# Mean nearest-neighbour distance, work function and surface energy of films with (110) faces

This entry holds the mean nearest-neighbour distance, work function and surface energy of 11 films with (110) faces, as calculated with r2SCAN in the unnamed code.

```
crystal          crystal structure    film  mean nearest-neighbour distance (Å)  work function (eV)  surface energy (J/m²)
CuSn4(110)                    Ccce   5.6 Å                                 2.68                 4.4                  0.345
GaIn(110)                CsCl type  12.5 Å                                 3.04                 4.0                  0.402
Ca(110)                        fcc   5.9 Å                                 3.79                 2.8                  0.581
Ag2O3(110)                    Fdd2   4.0 Å                                 1.98                 6.3                  1.610
CuPd(110)                CsCl type   6.3 Å                                 2.56                 5.0                  1.651
IrO2(110)                   rutile  12.8 Å                                 1.95                 6.0                  1.786
Ti2GaPt2Sb(110)              I-42d   8.6 Å                                 2.54                 4.2                  1.800
Al2CoNi(110)                P4/mmm  11.9 Å                                 2.42                 4.9                  2.023
Ta2Ni3(110)                 P4/nmm   6.6 Å                                 2.49                 4.7                  2.406
Al5CoRu4(110)               P4/mmm   4.2 Å                                 2.50                 4.7                  2.457
Ru(110)                        fcc  16.0 Å                                 2.61                 4.4                  2.911
```

Of all entries, Ag2O3(110) shows the largest work function (6.3 eV) and Ca(110) the smallest (2.8 eV). In most pairs of crystals, the one with the larger mean nearest-neighbour distance has the smaller work function. CuPd(110) and Ta2Ni3(110) go against this tendency. CuPd(110) has the larger mean nearest-neighbour distance (2.56 Å against 2.49 Å), yet its work function is larger (5.0 eV against 4.7 eV).